For 12 crystals of space group P-6m2, the formation energy and volume per atom come from calculations with r2SCAN in VASP 6.6.1. The table collects them.

| crystal | formation energy (eV/atom) | volume per atom (Å³) |
|---|---|---|
| La2LuAlO6 | -3.5934 | 14.89 |
| ScAlN2 | -1.6485 | 11.75 |
| La2HfSe2N2 | -1.5331 | 21.33 |
| Lu4AsPSe3 | -1.5244 | 25.89 |
| Mg4As2Se | -0.7763 | 27.12 |
| InAlN2 | -0.4986 | 12.62 |
| Ta2W3CN4 | -0.4962 | 10.61 |
| Pd4SiGe | -0.4233 | 14.57 |
| Ag3Pd3Sn2 | -0.2109 | 17.27 |
| Al3Ni | -0.2056 | 14.09 |
| La2Zn6Si3Pb | -0.1109 | 19.59 |
| NbCu6Mo | 0.2676 | 12.97 |

In this table, the formation energy and the volume per atom show no clear relation. Mg4As2Se has the largest volume per atom in the table, 27.12 Å³. Ta2W3CN4 has the smallest, 10.61 Å³.